## Product of resistivity and mean free path, electron mean free path at 300 K and Drude plasma energy across crystals that contain iridium

For 19 crystals that contain iridium, I give the product of resistivity and mean free path, electron mean free path at 300 K and Drude plasma energy below. These are calculated values, obtained with PBEsol as implemented in the unnamed code. The mean atomic mass is not a calculated result. It follows directly from the formula.

\begin{tabular}{lrrrr}
\hline
crystal & resistivity × mean free path (×10⁻¹⁶ Ω m²) & mean atomic mass (u) & electron mean free path at 300 K (nm) & Drude plasma energy (eV) \\
\hline
Pt3Ir (P4/mmm) & 4.5 & 194 & 4.64 & 7.27 \\
Pt3Ir (P-6m2) & 4.9 & 194 & 2.95 & 6.80 \\
PtIr (WC type) & 4.6 & 194 & 2.97 & 7.18 \\
PtIr3 (P-6m2) & 4.4 & 193 & 3.32 & 7.64 \\
PtRhIr2 (P4mm) & 4.8 & 171 & 7.79 & 7.79 \\
Ir3Mo (P-6m2) & 6.7 & 168 & 5.64 & 6.68 \\
CuIr3 (P-6m2) & 5.6 & 160 & 4.22 & 6.65 \\
TiIr3 (Cu3Au type) & 7.6 & 156 & 7.93 & 6.14 \\
IrSn2 (fluorite) & 11.4 & 143 & 8.12 & 5.98 \\
In2Ir (I4/mcm) & 10.0 & 141 & 6.64 & 6.27 \\
IrWGe2 (Heusler) & 9.6 & 130 & 4.51 & 5.64 \\
NiIr (R-3m) & 4.2 & 125 & 4.70 & 7.54 \\
SrIrGe3 (I4mm) & 19.7 & 100 & 8.78 & 4.05 \\
TiVIrMo (F-43m) & 23.0 & 97 & 17.87 & 3.15 \\
Al2Ir (P4/mmm) & 11.7 & 82 & 15.16 & 6.69 \\
Al2CoIr (Heusler) & 16.3 & 76 & 61.81 & 4.30 \\
V5Ir (Cmmm) & 8.5 & 74 & 7.24 & 5.32 \\
Al3NiIrRu (P4mm) & 15.1 & 72 & 24.25 & 4.59 \\
Al4CuIr (I422) & 11.5 & 61 & 6.96 & 5.68 \\
\hline
\end{tabular}

Where the electron mean free path at 300 K is longer, the product of resistivity and mean free path is usually larger too. Compare PtRhIr2 with IrWGe2: PtRhIr2 has the longer electron mean free path at 300 K (7.79 nm versus 4.51 nm), but a product of resistivity and mean free path (4.8 ×10⁻¹⁶ Ω m²) that is smaller than that of IrWGe2 (9.6 ×10⁻¹⁶ Ω m²). Al2CoIr has the longest electron mean free path at 300 K here (61.81 nm), while Pt3Ir (P-6m2) has the shortest (2.95 nm). Mean electron mean free path at 300 K: 27.05 nm for the 4 crystals that contain aluminium, 6.49 nm for all others.